This brief covers 8 films with (10-10) faces. Their band gap, surface energy and ionisation energy were calculated with PBE, run in SIESTA.

| crystal | crystal structure | film | band gap (eV) | surface energy (J/m²) | ionisation energy (eV) |
|---|---|---|---|---|---|
| ZrHfC2(10-10) | R-3m | 3.8 Å | 0.4 | 2.834 | 3.31 |
| AlP(10-10) | wurtzite | 10.1 Å | 1.8 | 0.837 | 5.52 |
| AlSb(10-10) | wurtzite | 3.8 Å | 1.9 | 0.454 | 5.07 |
| ZnS(10-10) | wurtzite | 10.0 Å | 2.6 | 0.453 | 6.09 |
| GaSb(10-10) | wurtzite | 11.4 Å | 0.5 | 0.396 | 4.39 |
| CdS(10-10) | wurtzite | 10.7 Å | 1.6 | 0.372 | 5.91 |
| MgTe(10-10) | wurtzite | 15.8 Å | 2.4 | 0.317 | 5.80 |
| ZnTe(10-10) | wurtzite | 3.8 Å | 2.2 | 0.226 | 5.44 |

On the whole, the ionisation energy rises with the band gap. For ZnTe(10-10) and CdS(10-10) the order is different: ZnTe(10-10) has the larger band gap (2.2 eV versus 1.6 eV), while its ionisation energy (5.44 eV) is lower than that of CdS(10-10) (5.91 eV). Values of band gap range from 0.4 eV for ZrHfC2(10-10) to 2.6 eV for ZnS(10-10).